We calculated the density and mean nearest-neighbour distance of 9 crystals of space group Pmm2 that contain rhodium with PET-OMat-S, using UPET 0.3.1, and collected the results in the table below.

| crystal | density (g/cm³) | mean nearest-neighbour distance (Å) |
|---|---|---|
| TaNbRhRu5 | 12.37 | 2.748 |
| Rh3Ir | 14.63 | 2.705 |
| RhRu3 | 12.19 | 2.659 |
| CoCu2Pt2Rh | 13.91 | 2.605 |
| TiNbAl2Rh4 | 8.42 | 2.601 |
| Nb3AlRhMo3 | 8.82 | 2.600 |
| NiCu2Rh | 9.78 | 2.550 |
| AlNiCuRh | 8.28 | 2.544 |
| Co2NiRh | 9.83 | 2.517 |

Broadly speaking, the crystals whose mean nearest-neighbour distance is larger are also the ones whose density is higher. The trend does not hold for TiNbAl2Rh4 and Co2NiRh. The mean nearest-neighbour distance is 2.601 Å for TiNbAl2Rh4 and 2.517 Å for Co2NiRh, while the density is 8.42 g/cm³ for TiNbAl2Rh4, which is lower than the 9.83 g/cm³ of Co2NiRh.